Calculations with vdW-DF-cx in SIESTA provided the band gap and shear modulus of 8 crystals that contain selenium, which are summarized in the table below. The mean atomic mass requires no calculation of the crystal. It is obtained from the formula alone.

| crystal | mean atomic mass (u) | band gap (eV) | shear modulus (GPa) |
|---|---|---|---|
| RbSr3AsSe2 (P4/mmm) | 83.03 | 0.0 | 18 |
| GeSe2 (CdI2 type) | 76.86 | 0.0 | 20 |
| PbSe (NiAs type) | 143.09 | 0.0 | 24 |
| Sb2Se3 (R-3m) | 96.09 | 0.0 | 24 |
| HfSeS (P2/m) | 96.51 | 0.4 | 28 |
| Pb2SeS (R-3m) | 131.36 | 0.4 | 30 |
| Sn2SeS (R-3m) | 87.11 | 0.0 | 31 |
| MgCdSe2 (R-3m) | 73.66 | 0.7 | 38 |

There is a general tendency for the band gap to be larger in crystals whose shear modulus is higher. Against this trend, Sn2SeS has a higher shear modulus than HfSeS (31 GPa versus 28 GPa), and still the band gap of Sn2SeS is smaller: 0.0 eV against 0.4 eV. Among these crystals, MgCdSe2 has the highest shear modulus (38 GPa), while RbSr3AsSe2 has the lowest (18 GPa).